**Computed outward shift of the neighbours and gap between filled and empty levels for point defects in crystals that contain oxygen**

Here are 10 point defects in crystals that contain oxygen, each with its outward shift of the neighbours and gap between filled and empty levels. The numbers come from calculations with PBE, run in Quantum ESPRESSO.

\begin{tabular}{lrrrr}
\hline
crystal & crystal structure & defect & mean outward shift of neighbours (Å) & gap between filled and empty levels (eV) \\
\hline
Rb2Hf2O5 & P4/mmm & O vacancy (4-fold site), cell of 35 atoms & 0.10 & 0.035 \\
TiSiO4 & Cmmm & Si vacancy, cell of 23 atoms & 0.24 & 0.000 \\
ZrO2 & P4\_2/nmc & O vacancy, cell of 23 atoms & -0.05 & 1.075 \\
Sc2AlGaO6 & R3 & Sc-on-Ga antisite, cell of 40 atoms & 0.06 & 4.393 \\
Zn2Al3GaO8 & R-3m & Zn-on-Al antisite, cell of 28 atoms & 0.10 & 0.000 \\
Ga4GeO8 & C2/m & Ga vacancy (6-fold site), cell of 25 atoms & 0.17 & 0.000 \\
La5YO9 & P3m1 & La vacancy (site 2 of 5), cell of 44 atoms & 0.35 & 0.000 \\
Ba3SrO4 & Pm-3m & Sr vacancy, cell of 31 atoms & 0.31 & 0.000 \\
Ba3ZrSnO7 & I4mm & Ba vacancy (site 1 of 3), cell of 23 atoms & 0.06 & 0.000 \\
AlGaO3 & R3c & Al vacancy, cell of 39 atoms & 0.18 & 0.000 \\
\hline
\end{tabular}

In most cases, the crystals with the larger outward shift of the neighbours show the smaller gap between filled and empty levels. The O vacancy in Rb2Hf2O5 and the Ba vacancy in Ba3ZrSnO7 break the pattern. The outward shift of the neighbours of the O vacancy in Rb2Hf2O5, 0.10 Å, is larger than the 0.06 Å of the Ba vacancy in Ba3ZrSnO7. Even so, its gap between filled and empty levels is larger: 0.035 eV against 0.000 eV. The outward shift of the neighbours is largest for the La vacancy in La5YO9 (0.35 Å) and smallest for the O vacancy in ZrO2 (-0.05 Å).